## Crystals of space group Pm that contain phosphorus, shear modulus, mean nearest-neighbour distance and formation energy

I ran PET-OMAD-S calculations in UPET 0.3.1 on 10 crystals of space group Pm that contain phosphorus to get their shear modulus, mean nearest-neighbour distance and formation energy. The table gives the results.

```
crystal        shear modulus (GPa)  mean nearest-neighbour distance (Å)  formation energy (eV/atom)
Ag6AsPTe8                     10.3                                2.624                        0.08
Al10Sb5As2P3                  32.2                                2.474                       -0.28
Ga2In4AsP5                    32.2                                2.450                       -0.25
Al2GaIn2As3P2                 32.3                                2.442                       -0.32
Al3GaSbAs2P                   33.9                                2.439                       -0.32
Al2Ga2InAs3P2                 35.8                                2.416                       -0.36
Ga5InAs4P2                    36.0                                2.416                       -0.30
Al5SbAsP3                     35.8                                2.405                       -0.42
Ag6AsPS8                      15.1                                2.268                       -0.14
Cu3PS4                        25.1                                2.170                       -0.22
```

In this set the formation energy is lowest for Al5SbAsP3 (-0.42 eV/atom) and highest for Ag6AsPTe8 (0.08 eV/atom). On the whole, the shear modulus is lower where the formation energy is higher. Compare Ga5InAs4P2 with Al2GaIn2As3P2: the first has the higher formation energy (-0.30 eV/atom against -0.32 eV/atom) and still the higher shear modulus (36.0 GPa against 32.3 GPa). The 5 crystals that contain aluminium have a mean formation energy of -0.34 eV/atom, the others one of -0.17 eV/atom.